# Oxygen vacancies in crystals that contain oxygen compared by maximum shift of a host atom and outward shift of the neighbours

For each of 8 oxygen vacancies in crystals that contain oxygen the table gives maximum shift of a host atom and outward shift of the neighbours from PBEsol calculations run in VASP.

<table>
<tr><th>crystal</th><th>crystal structure</th><th>defect</th><th>max. shift of a host atom (Å)</th><th>mean outward shift of neighbours (Å)</th></tr>
<tr><td>Re2MoO9</td><td>Cmmm</td><td>O vacancy (site 3 of 4), cell of 23 atoms</td><td>0.10</td><td>0.10</td></tr>
<tr><td>BaSr4O5</td><td>Immm</td><td>O vacancy (site 2 of 3), cell of 29 atoms</td><td>0.12</td><td>0.10</td></tr>
<tr><td>AlGaIn2O6</td><td>P-6m2</td><td>O vacancy (next to 3 Al), cell of 29 atoms</td><td>0.04</td><td>0.04</td></tr>
<tr><td>GeO2</td><td>P4_2/mnm</td><td>O vacancy, −2% biaxial strain in the (001) plane, cell of 23 atoms</td><td>0.59</td><td>-0.17</td></tr>
<tr><td>AgO</td><td>I4_1/a</td><td>O vacancy, cell of 31 atoms</td><td>0.33</td><td>-0.22</td></tr>
<tr><td>B2O3</td><td>P3_121</td><td>O vacancy (site 2 of 2), cell of 44 atoms</td><td>0.35</td><td>-0.29</td></tr>
<tr><td>SnSiO4</td><td>P2</td><td>O vacancy (site 4 of 6), cell of 35 atoms</td><td>0.45</td><td>-0.30</td></tr>
<tr><td>ScInSiGeO7</td><td>P1</td><td>O vacancy (site 5 of 7), cell of 32 atoms</td><td>0.54</td><td>-0.37</td></tr>
</table>

Sorting by maximum shift of a host atom roughly reverses the order by outward shift of the neighbours, with smaller outward shifts of the neighbours mostly among crystals of larger maximum shift of a host atom. Not every pair fits. Although the maximum shift of a host atom of the O vacancy in GeO2 is larger than that of the O vacancy in B2O3 (0.59 Å, 0.35 Å), its outward shift of the neighbours, -0.17 Å, is larger than the -0.29 Å of the O vacancy in B2O3.